### Survey of minimum direct gaps across crystals of two elements

For 7 crystals of two elements, the minimum direct gaps were calculated with HSE06 using VASP, and the results are collected in the table below. Structural relaxation was carried out separately, with PBE+D3(BJ), before the present calculations were run. Of the quantities tabulated, only the mean atomic mass is obtained from the formula rather than calculated.

| crystal | structure | mean atomic mass (u) | minimum direct gap (eV) |
|---|---|---|---|
| HfS2 | I-42d | 80.87 | 3.15 |
| PCl5 | P2_1/c | 34.70 | 3.89 |
| Nb3Br8 | R-3m | 83.45 | 0.17 |
| CdI2 | R-3m | 122.07 | 3.11 |
| WS2 | P6_3/mmc | 82.65 | 2.35 |
| BaCl2 | fluorite | 69.41 | 6.90 |
| Ta2O5 | Cmcm | 63.13 | 4.67 |

Of the crystals listed, BaCl2 has the largest minimum direct gap, at 6.90 eV, and Nb3Br8 the smallest minimum direct gap, at 0.17 eV. Crystals with a larger minimum direct gap tend, on the whole, to have a lower mean atomic mass. BaCl2 and PCl5 illustrate an exception: the minimum direct gap of BaCl2 (6.90 eV) is larger than that of PCl5 (3.89 eV), but the mean atomic mass of BaCl2 (69.41 u) is higher than that of PCl5 (34.70 u). HfS2 and CdI2 are practically level in minimum direct gap, with 3.15 eV and 3.11 eV, yet their mean atomic mass differs clearly, being 80.87 u for the former and 122.07 u for the latter.